Below are 8 crystals that contain potassium. The volume per atom, band gap and formation energy shown for them are vdW-DF2 results from SIESTA 5.4.2. The mean atomic mass is the exception among the columns. It follows from the formula alone. Calculations like these do not tell us whether all of these crystals can be made. Some of them exist only on paper.

| crystal | structure | volume per atom (Å³) | band gap (eV) | mean atomic mass (u) | formation energy (eV/atom) |
|---|---|---|---|---|---|
| RbKCa2F6 | Fm-3m | 18.451 | 6.042 | 31.9 | -3.870 |
| RbKMg2F6 | Fm-3m | 14.096 | 6.726 | 28.7 | -3.680 |
| RbKZn2F6 | Fm-3m | 14.896 | 3.986 | 36.9 | -2.918 |
| RbKCd2F6 | Fm-3m | 18.463 | 3.096 | 46.3 | -2.763 |
| K7LiS4 | P-43m | 32.581 | 2.033 | 34.1 | -1.416 |
| K5NaS3 | P-62m | 33.311 | 1.113 | 35.0 | -1.272 |
| K5NaSe3 | P-62m | 36.920 | 0.871 | 50.6 | -1.173 |
| K5NaTe3 | P-62m | 43.805 | 0.752 | 66.8 | -1.032 |

K5NaTe3 has the highest formation energy here, -1.032 eV/atom. RbKCa2F6 has the lowest, -3.870 eV/atom. The formation energy and the band gap tend to go opposite ways. A higher formation energy usually comes with a smaller band gap. There can be exceptions. Not every pair follows this. For RbKMg2F6, the formation energy is -3.680 eV/atom, above the -3.870 eV/atom of RbKCa2F6. But the band gap of RbKMg2F6 is 6.726 eV, which is larger than the 6.042 eV of RbKCa2F6. Now split the table. 4 crystals contain fluorine. Their mean formation energy is -3.308 eV/atom. The others average -1.223 eV/atom. Go down a group with one element: K5NaS3 -1.272 eV/atom, K5NaSe3 -1.173 eV/atom, K5NaTe3 -1.032 eV/atom. The formation energy climbs steadily along the way.